### Defect formation energy and gap between filled and empty levels for a set of point defects in crystals that contain selenium

For 11 point defects in crystals that contain selenium, we calculated defect formation energy and gap between filled and empty levels with PBEsol, using the unnamed code. The results are given in the following table.

```
crystal	crystal structure	defect	defect formation energy (eV)	gap between filled and empty levels (eV)
PtSnSe4	–	Se vacancy (next to 1 Pt and 2 Sn), sheet, cell of 35 atoms	1.5	0.6
MgZnSe2	R-3m	Se interstitial, cell of 29 atoms	1.6	1.2
Zn6TeSeS4	P3m1	Zn vacancy (site 3 of 6), cell of 35 atoms	2.8	0.0
Cd6Se5S	R3	S-on-Se antisite (site 2 of 3), cell of 24 atoms	-0.1	0.6
Cd2Hg2TeSe3	Pm	Te vacancy, cell of 31 atoms	1.2	0.6
GaInTeSe	–	Se-on-Te antisite, sheet, cell of 36 atoms	-0.7	0.5
SrAgBiSe3	P2_1/m	Se vacancy (next to 1 Ag, 2 Bi and 3 Sr), cell of 23 atoms	1.9	1.0
Zn4TeSe2S	I-42m	Se vacancy, cell of 31 atoms	3.5	1.5
Mg2SnPbSe4	Pmm2	Pb-on-Sn antisite, cell of 32 atoms	-0.2	0.7
Pb7TeSe5S	R3m	Pb vacancy (site 5 of 7), cell of 41 atoms	2.1	0.0
InCuSe2	I-42d	In interstitial, cell of 33 atoms	2.3	0.0
```

The defect formation energy does not follow the gap between filled and empty levels in any evident way for this set of crystals.

Each defect is taken as neutral, and its energy is computed for atoms exchanged with the pure elements.